Using SevenNet-0 in SevenNet 0.13.0, we computed the bulk modulus, mean nearest-neighbour distance, Young's modulus and longitudinal speed of sound of 10 crystals that contain gallium. The table summarizes these results.

| crystal | bulk modulus (GPa) | mean nearest-neighbour distance (Å) | Young's modulus (GPa) | longitudinal speed of sound (km/s) |
|---|---|---|---|---|
| AlGa2P3O12 (C2) | 33.02 | 1.59 | 66 | 4.8 |
| MgGa2Se4 (I-4) | 33.29 | 2.48 | 45 | 3.6 |
| BaGa4Sn (P3m1) | 34.05 | 2.88 | 14 | 2.6 |
| AlGaBiSb (Pmm2) | 40.38 | 2.72 | 36 | 3.2 |
| LaZnGa (P-6m2) | 52.57 | 2.85 | 29 | 3.2 |
| Li2Ga2SO3 (Pc) | 58.11 | 1.96 | 77 | 5.2 |
| GaIn2P3 (Cc) | 61.83 | 2.45 | 74 | 4.7 |
| Al3GaIn6P10 (C2) | 65.26 | 2.48 | 76 | 5.1 |
| AlGaPN (Pmm2) | 86.63 | 2.07 | 95 | 6.0 |
| LuGa3O6 (Cm) | 140.33 | 1.91 | 140 | 5.6 |

Among these crystals, the longitudinal speed of sound is highest for AlGaPN (6.0 km/s). It is lowest for BaGa4Sn (2.6 km/s). In most cases, the crystals with a higher Young's modulus also have a higher longitudinal speed of sound. GaIn2P3 and AlGa2P3O12 form an exception. GaIn2P3 leads in Young's modulus, with 74 GPa against 66 GPa. Its longitudinal speed of sound is lower nonetheless, with 4.7 km/s against 4.8 km/s. We separate the 4 crystals that contain phosphorus from the rest. Their mean longitudinal speed of sound is 5.2 km/s, against 3.9 km/s for the others.